What the table holds is the Drude plasma energy, shear modulus and product of resistivity and mean free path of 8 crystals of three elements, and every value comes from a PBEsol calculation run in VASP 6.6.1.

| crystal | structure | Drude plasma energy (eV) | shear modulus (GPa) | resistivity × mean free path (×10⁻¹⁶ Ω m²) |
|---|---|---|---|---|
| NbNi2Si2 | I4/mmm | 3.606 | 87 | 14.13 |
| Al2RhRu | Heusler | 6.318 | 127 | 10.78 |
| Li2AuSn | F-43m | 6.749 | 29 | 11.85 |
| TiWN | P4/nmm | 5.242 | 110 | 7.87 |
| BaCdPt | P-6m2 | 3.743 | 9 | 24.62 |
| TaNbW2 | P4mm | 7.731 | 104 | 7.02 |
| LiAg2Sn | Heusler | 7.104 | 21 | 11.88 |
| AlNiCu | P3m1 | 5.911 | 59 | 8.69 |

Most of the time, the crystal with the higher shear modulus is the one with the smaller product of resistivity and mean free path. Take NbNi2Si2 and Li2AuSn, though. The shear modulus of NbNi2Si2 is higher, 87 GPa to 29 GPa, but its product of resistivity and mean free path, at 14.13 ×10⁻¹⁶ Ω m², is larger than the 11.85 ×10⁻¹⁶ Ω m² of Li2AuSn. If you put Al2RhRu next to TaNbW2, you see the tendency fail again. The shear modulus of Al2RhRu is higher (127 GPa against 104 GPa), but its product of resistivity and mean free path (10.78 ×10⁻¹⁶ Ω m²) is larger than that of TaNbW2 (7.02 ×10⁻¹⁶ Ω m²). If we look down the shear modulus column, Al2RhRu has the highest shear modulus, 127 GPa, while BaCdPt has the lowest shear modulus, 9 GPa.